# Results for crystals of three elements: volume per atom, density and band gap

This section reports volume per atom, density and band gap of 11 crystals of three elements, computed with vdW-DF in SIESTA.

```
crystal          structure  volume per atom (Å³)  density (g/cm³)  band gap (eV)
LaAuSe2               Pnnm                30.438            6.735          1.818
Cu2P2O7               C2/m                11.759            3.865          0.338
ZrHfO4                  Pc                11.806            7.823          3.849
KTaO3     cubic perovskite                13.281            6.703          2.058
MoSBr                F-43m                22.340            5.152          0.845
NbAlO4               P-4m2                10.425            4.882          2.045
Fe2Ge2O5             P-3m1                12.651            4.914          0.000
NbVN2                P-6m2                10.192            7.000          0.000
MgCdS2                P3m1                25.386            3.284          1.986
ScBN2                 Pmma                10.612            3.277          0.641
LaZnAg               P-6m2                25.278            6.835          0.000
```

No clear relation between the volume per atom and the density is apparent in this table. Dividing the mean atomic mass (u) by the volume per atom (Å³) and multiplying by 1.6605 gives the density in g/cm³. A similar volume per atom does not imply a similar density: Cu2P2O7 and ZrHfO4 have volumes per atom of 11.759 Å³ and 11.806 Å³, but densities of 3.865 g/cm³ and 7.823 g/cm³.